Below are the effective hole mass and band gap for 7 crystals that contain tellurium. All values come from PBEsol calculations that I ran in FLEUR. The crystal structures were relaxed beforehand with rev-vdW-DF2.

```
crystal,structure,hole mass (mₑ),band gap (eV)
GeBi2Te4,R3m,0.3,0.3
Ge2Sn2TeS3,Pm,1.0,0.3
Ge2Sn2TeSe3,Pm,0.3,0.4
Ge2Sn2TeSeS2,Pm,0.4,0.4
ScGe2SbTe5,P3m1,0.1,0.4
Ge2Sn2TeSe2S,Pm,0.3,0.4
Mo2TeSe3,P3m1,1.3,0.7
```

Mo2TeSe3 has the largest effective hole mass in the table, at 1.3 mₑ, and ScGe2SbTe5 the smallest effective hole mass, at 0.1 mₑ. I see no clear relation between band gap and effective hole mass in this table.

As usual with PBEsol, these band gaps are probably smaller than measured ones.